## Results for crystals of space group Cmcm: density and mean nearest-neighbour distance

Calculations with MACE-MPA-0 in MACE yield the density and mean nearest-neighbour distance for 7 crystals of space group Cmcm. These values make up the table. The column of mean atomic masses is taken from the formulas rather than computed.

| crystal | density (g/cm³) | mean atomic mass (u) | mean nearest-neighbour distance (Å) |
|---|---|---|---|
| Na9Ga4 | 2.3 | 37 | 2.9691 |
| SrScCuS3 | 4.0 | 49 | 2.4665 |
| Y2SiO5 | 4.3 | 36 | 1.9197 |
| SrCuSeO | 5.0 | 62 | 2.1825 |
| SrHfO3 | 7.5 | 63 | 2.1958 |
| FeNi2 | 8.5 | 58 | 2.4894 |
| YRe2SiC | 10.6 | 100 | 2.2091 |

In these data, the density and the mean nearest-neighbour distance appear unrelated. Of all crystals in the table, Na9Ga4 has the largest mean nearest-neighbour distance, at 2.9691 Å. The smallest mean nearest-neighbour distance belongs to Y2SiO5, at 1.9197 Å.